The values below are calculated, not measured. They give the maximum atomic spin moment, Fermi velocity and density of states near the Fermi level of 9 crystals of space group R3m, from r2SCAN runs in VASP 6.6.1. The atomic positions and cells had been relaxed with PBEsol before these runs.

```
crystal,max. spin moment of an atom (μB),mean Fermi velocity (×10⁵ m/s),DOS within 0.2 eV of the Fermi level (states/eV per atom)
ZrVSiC,0.66,3.77,0.482
Al2CoCu,1.60,5.40,0.378
Co2NiCu,1.85,3.63,0.789
Co2NiAg,1.92,3.49,0.843
CoNi2Pd,1.99,3.27,1.102
KVTe2,2.21,1.47,0.816
CdCoS2,2.38,2.08,0.242
MnNi2Pd,3.61,3.23,0.909
CrCdS2,3.66,2.95,0.490
```

The maximum atomic spin moment is largest for CrCdS2 (3.66 μB) and smallest for ZrVSiC (0.66 μB). The Fermi velocity and the maximum atomic spin moment tend to move in opposite ways. A higher Fermi velocity usually comes with a smaller maximum atomic spin moment. KVTe2 and MnNi2Pd are a counterexample. With 3.23 ×10⁵ m/s against 1.47 ×10⁵ m/s, MnNi2Pd has the higher Fermi velocity. But its maximum atomic spin moment is larger: 3.61 μB, against 2.21 μB for KVTe2. CoNi2Pd and MnNi2Pd have nearly the same Fermi velocity: 3.27 ×10⁵ m/s and 3.23 ×10⁵ m/s. Their maximum atomic spin moment differs clearly, 1.99 μB against 3.61 μB.